### Table of gap between filled and empty levels, defect formation energy and maximum shift of a host atom for point defects in crystals that contain nitrogen

For 9 point defects in crystals that contain nitrogen, the gap between filled and empty levels, defect formation energy and maximum shift of a host atom given here come from r2SCAN calculations run in the unnamed code.

| crystal | crystal structure | defect | gap between filled and empty levels (eV) | defect formation energy (eV) | max. shift of a host atom (Å) |
|---|---|---|---|---|---|
| AlGa6P4N3 | R3m | Al-on-Ga antisite (site 2 of 6), cell of 42 atoms | 0.0 | −0.384 | 0.0 |
| Ga4P3N | P-4m2 | P vacancy (site 1 of 2), cell of 31 atoms | 0.0 | 3.390 | 0.1 |
| YSc2InN4 | I-4m2 | N vacancy (next to 2 In, 3 Sc and 1 Y), −0.75% biaxial strain in the (001) plane, cell of 39 atoms | 0.0 | 2.579 | 0.1 |
| Al2Ga4As5N | Pm | As-on-Ga antisite (site 1 of 4), cell of 24 atoms | 0.0 | 1.994 | 0.2 |
| SiGe4SnN8 | I-4 | Ge vacancy, cell of 27 atoms | 0.5 | 7.731 | 0.2 |
| GaInN2 | Cm | Ga vacancy (site 2 of 3), cell of 35 atoms | 0.0 | 7.261 | 0.3 |
| SiGe3Sn2N8 | R3m | H interstitial, cell of 29 atoms | 0.0 | 1.704 | 0.4 |
| AlN | wurtzite | O interstitial, cell of 49 atoms | 4.7 | 1.471 | 0.6 |
| HC2N3 | Cmc2_1 | N interstitial, cell of 49 atoms | 1.3 | 7.269 | 0.8 |

Where the maximum shift of a host atom is larger, the gap between filled and empty levels is mostly larger too. The H interstitial in SiGe3Sn2N8 and the Ge vacancy in SiGe4SnN8 go against this tendency: the H interstitial in SiGe3Sn2N8 has the larger maximum shift of a host atom (0.4 Å against 0.2 Å), yet its gap between filled and empty levels is smaller (0.0 eV against 0.5 eV). The maximum shifts of a host atom span 0.0 Å (the Al-on-Ga antisite in AlGa6P4N3) to 0.8 Å (the N interstitial in HC2N3). The mean maximum shift of a host atom is 0.1 Å for the 4 crystals that contain gallium and 0.4 Å for all others. The defects are neutral, and their energies are for atoms exchanged with the pure elements.